Computed transverse speed of sound and elastic constant C12 of crystals that contain germanium

The table lists 14 crystals that contain germanium. For each, it gives the transverse speed of sound and elastic constant C12. The values were calculated with PET-OMat-S in UPET 0.3.1.

| crystal | structure | transverse speed of sound (km/s) | C12 (GPa) |
|---|---|---|---|
| Si9Ge | I-4 | 4.8 | 45 |
| Si14GeC | P3m1 | 4.7 | 52 |
| Ti4Co7Si3Ge3 | R3m | 3.9 | 107 |
| VCo6Ge6 | P6/mmm | 3.4 | 100 |
| Nb3Co3SiGe2 | P-62m | 3.2 | 121 |
| Ca3GeP | Pm-3m | 3.1 | 12 |
| Co2GeP | P-6m2 | 2.9 | 149 |
| HfMn6Ge2Sn4 | P6/mmm | 2.9 | 46 |
| Ti4Ir7Ge6 | Im-3m | 2.6 | 130 |
| Lu2AgGe2 | P4/mbm | 2.4 | 64 |
| BaCuGe3 | I4mm | 2.1 | 53 |
| BeCu2GeTe4 | I-4 | 2.1 | 40 |
| Ge3Pb | P6_3mc | 2.0 | 31 |
| CdNi2Au2Ge | P-6m2 | 1.2 | 124 |

We looked for a link between elastic constant C12 and transverse speed of sound. The table showed none that was clear.